# Computed mean nearest-neighbour distance, density and band gap across crystals of space group Imm2

Calculated mean nearest-neighbour distance, density and band gap for 14 crystals of space group Imm2 (r2SCAN+D3(BJ), the unnamed code).

```json
[
  {"crystal": "AlBN2", "mean nearest-neighbour distance (Å)": 1.6222, "density (g/cm³)": 2.9, "band gap (eV)": 2.934},
  {"crystal": "MgZn2Te3", "mean nearest-neighbour distance (Å)": 2.6553, "density (g/cm³)": 5.0, "band gap (eV)": 2.200},
  {"crystal": "AlGa2P3", "mean nearest-neighbour distance (Å)": 2.3528, "density (g/cm³)": 3.6, "band gap (eV)": 1.889},
  {"crystal": "AlGa4P5", "mean nearest-neighbour distance (Å)": 2.3511, "density (g/cm³)": 3.8, "band gap (eV)": 1.840},
  {"crystal": "Al2GaAsP2", "mean nearest-neighbour distance (Å)": 2.3784, "density (g/cm³)": 3.4, "band gap (eV)": 1.761},
  {"crystal": "Ga5AsP4", "mean nearest-neighbour distance (Å)": 2.3565, "density (g/cm³)": 4.4, "band gap (eV)": 1.683},
  {"crystal": "Al5AsP3N", "mean nearest-neighbour distance (Å)": 2.2504, "density (g/cm³)": 2.9, "band gap (eV)": 1.601},
  {"crystal": "AlGaInAs3", "mean nearest-neighbour distance (Å)": 2.4812, "density (g/cm³)": 5.0, "band gap (eV)": 1.057},
  {"crystal": "Ga5AsP3N", "mean nearest-neighbour distance (Å)": 2.2614, "density (g/cm³)": 4.8, "band gap (eV)": 0.901},
  {"crystal": "In5AsP4", "mean nearest-neighbour distance (Å)": 2.5531, "density (g/cm³)": 5.0, "band gap (eV)": 0.868},
  {"crystal": "In5AsP3N", "mean nearest-neighbour distance (Å)": 2.4561, "density (g/cm³)": 5.3, "band gap (eV)": 0.253},
  {"crystal": "VMo3S8", "mean nearest-neighbour distance (Å)": 2.3759, "density (g/cm³)": 4.7, "band gap (eV)": 0.000},
  {"crystal": "LiIn2BiSeS", "mean nearest-neighbour distance (Å)": 2.5777, "density (g/cm³)": 5.5, "band gap (eV)": 0.000},
  {"crystal": "Hg3SeS2", "mean nearest-neighbour distance (Å)": 2.5693, "density (g/cm³)": 7.7, "band gap (eV)": 0.000}
]
```

In crystals whose density is higher, the mean nearest-neighbour distance is mostly larger. The trend fails for Ga5AsP3N and Al2GaAsP2. Although the density of Ga5AsP3N is higher (4.8 g/cm³, against 3.4 g/cm³), its mean nearest-neighbour distance is smaller, at 2.2614 Å against 2.3784 Å. Of all entries, MgZn2Te3 shows the largest mean nearest-neighbour distance (2.6553 Å) and AlBN2 the smallest (1.6222 Å).